## Calculated Fermi velocity and elastic constant C44 of crystals of two elements

I calculated the Fermi velocity and elastic constant C44 of 14 crystals of two elements with PBEsol in SIESTA 5.4.2 and list the results in the table below.

<table>
<tr><th>crystal</th><th>structure</th><th>mean Fermi velocity (×10⁵ m/s)</th><th>C44 (GPa)</th></tr>
<tr><td>Al2Cd</td><td>CdI2 type</td><td>12.35</td><td>14.9</td></tr>
<tr><td>InAg</td><td>CsCl type</td><td>11.97</td><td>6.8</td></tr>
<tr><td>TlPb</td><td>R-3m</td><td>11.84</td><td>5.9</td></tr>
<tr><td>Mg3Pd</td><td>Cu3Au type</td><td>10.25</td><td>58.6</td></tr>
<tr><td>TiOs</td><td>CsCl type</td><td>7.47</td><td>127.7</td></tr>
<tr><td>Al3Ni</td><td>Cu3Au type</td><td>7.05</td><td>39.7</td></tr>
<tr><td>Cu3Pt</td><td>Cu3Au type</td><td>5.40</td><td>93.9</td></tr>
<tr><td>CuS</td><td>zinc blende</td><td>5.05</td><td>18.1</td></tr>
<tr><td>NbS</td><td>I4_1md</td><td>4.71</td><td>104.0</td></tr>
<tr><td>CdPt3</td><td>Cu3Au type</td><td>4.37</td><td>88.2</td></tr>
<tr><td>WAs</td><td>I4_1md</td><td>4.05</td><td>84.2</td></tr>
<tr><td>MnZn</td><td>CsCl type</td><td>3.11</td><td>111.0</td></tr>
<tr><td>VRu</td><td>CsCl type</td><td>3.07</td><td>108.0</td></tr>
<tr><td>Al3Mo</td><td>I4/mmm</td><td>3.04</td><td>98.9</td></tr>
</table>

A higher Fermi velocity mostly goes along with a lower elastic constant C44 in this set. Compare TiOs and WAs. The Fermi velocity of TiOs is higher (7.47 ×10⁵ m/s against 4.05 ×10⁵ m/s), but its elastic constant C44 is higher (127.7 GPa against 84.2 GPa), contrary to the tendency. Of all entries, TiOs has the highest elastic constant C44 (127.7 GPa) and TlPb the lowest (5.9 GPa).